The table below lists the outward shift of the neighbours and maximum shift of a host atom of 13 phosphorus vacancies, which I calculated with MACE-MPA-0 in MACE.

```
crystal     crystal structure                                                                             defect  mean outward shift of neighbours (Å)  max. shift of a host atom (Å)
FePS3                       –                                                 P vacancy, sheet, cell of 29 atoms                                −0.382                            1.0
AlBP2                      Pm                                          P vacancy (site 4 of 6), cell of 23 atoms                                 0.260                            0.9
Al4InAs2P3                R3m                                P vacancy (next to 3 Al and 1 In), cell of 29 atoms                                −0.252                            0.8
In3AsP2                  P3m1                                          P vacancy (site 1 of 2), cell of 23 atoms                                −0.307                            0.8
GaAlP2                   P3m1                                P vacancy (next to 3 Al and 1 Ga), cell of 31 atoms                                −0.283                            0.6
MnP2O6                  P-31m                                                        P vacancy, cell of 26 atoms                                 0.143                            0.5
ZrRuP                   P-62m                                P vacancy (next to 6 Ru and 3 Zr), cell of 26 atoms                                −0.031                            0.4
Al3Ga3AsP5                 Cm                                          P vacancy (site 2 of 5), cell of 23 atoms                                −0.307                            0.4
Al2PN                    P3m1                                                        P vacancy, cell of 35 atoms                                −0.117                            0.4
GaP                  wurtzite                                                        P vacancy, cell of 35 atoms                                −0.367                            0.4
AlInP2                  P-4m2  P vacancy (next to 4 In), −1% biaxial strain in the (001) plane, cell of 31 atoms                                −0.365                            0.4
Al2AsP                   P3m1                                                        P vacancy, cell of 35 atoms                                −0.179                            0.3
TaNb7As2P6                 Cm                                          P vacancy (site 1 of 6), cell of 31 atoms                                 0.031                            0.0
```

In this table the maximum shift of a host atom and the outward shift of the neighbours showed no clear relation. I split the table into the 3 crystals that contain gallium and the remainder. The mean outward shift of the neighbours was −0.319 Å for the first group and −0.120 Å for the second.